The band gaps in the following table are calculated values. They were obtained with mTASK in VASP for 12 crystals of three elements. The crystal structures were relaxed beforehand with r2SCAN, a different method from the one used for these calculations. The mean atomic mass follows from the formula of each crystal, so it is not a calculated result.

```
crystal      structure  mean atomic mass (u)  band gap (eV)
HfRhSb    half-Heusler                   134            1.4
IrSbS            P2_13                   115            1.9
CoPtCl6            R-3                    58            1.7
Ti3SiC2       P6_3/mmc                    33            0.0
VNi4Mo            Pmmn                    64            0.0
MgZn2Te3        Cmc2_1                    90            3.1
Co3Ni3Ru           R3m                    65            0.0
Mg4Se3O          Pm-3m                    44            3.9
ZrNb3N4           Pmm2                    53            0.0
SiCN2           Pmn2_1                    17            2.4
CoPtH6             R-3                    33            0.0
TlAgS             Pnma                   115            1.1
```

In this table, the mean atomic mass and the band gap show no clear relation.